Calculated degrees of spin polarisation near the Fermi level of crystals that contain cerium

Calculations with PBEsol, run in VASP 6.6.1, provide the degrees of spin polarisation near the Fermi level of the 10 crystals that contain cerium listed below. The mean atomic mass is not a result of the calculations but follows directly from the chemical formula.

| crystal | structure | degree of spin polarisation (%) | mean atomic mass (u) |
|---|---|---|---|
| CeHgSn | P6_3mc | 66.94 | 153.1 |
| Ce2SbO2 | I4/mmm | 93.93 | 86.8 |
| CeRuSi | P4/nmm | 41.53 | 89.8 |
| LaCeH4 | R-3m | 70.20 | 47.2 |
| CeZn2In3Rh | P-4m2 | 48.81 | 102.6 |
| CeCuSb2 | P4/nmm | 64.13 | 111.8 |
| CeBiS2O | P4/nmm | 84.38 | 85.8 |
| CeAuSn | P6_3mc | 92.77 | 151.9 |
| CeTe | rock salt | 73.97 | 133.9 |
| CeMnSbO | P4/nmm | 46.85 | 83.2 |

The extremes of the degree of spin polarisation near the Fermi level in this set are Ce2SbO2, at 93.93 %, and CeRuSi, at 41.53 %, the former being the highest and the latter the lowest. The degree of spin polarisation near the Fermi level and the mean atomic mass show no evident connection across these crystals. For Ce2SbO2 the degree of spin polarisation near the Fermi level is 93.93 % and for CeAuSn it is 92.77 %, nearly the same value, but the mean atomic mass is 86.8 u for the former and 151.9 u for the latter.